How crystals of three elements compare in volumes per atom

None of the numbers below were measured. The volumes per atom of these 8 crystals of three elements were calculated with PET-MAD-S 1.6 in UPET. The mean atomic mass is simply worked out from the formula, not calculated like the other properties.

```
crystal   structure  mean atomic mass (u)  volume per atom (Å³)
B7P3N4          R3m                    16                 8.310
Na3LiF4       Pm-3m                    19                11.364
ZrTiN2         C2/m                    42                10.889
Zr2CN          R-3m                    52                12.593
SiGeSn2        C2/m                    85                27.701
Pd4SiGe       P-6m2                    88                14.482
Pt2SiGe      P2_1/m                   123                15.819
AgAu2Sb2     I4/mmm                   149                22.995
```

Of all the crystals here, SiGeSn2 has the largest volume per atom (27.701 Å³) and B7P3N4 the smallest (8.310 Å³). Crystals with a larger volume per atom tend to have a higher mean atomic mass as well, though not in every case. SiGeSn2 and Pt2SiGe go against this trend. SiGeSn2 has the larger volume per atom (27.701 Å³ against 15.819 Å³), yet its mean atomic mass is lower, at 85 u against 123 u. The 3 crystals that contain nitrogen have a mean volume per atom of 10.597 Å³, compared with 18.472 Å³ for the rest.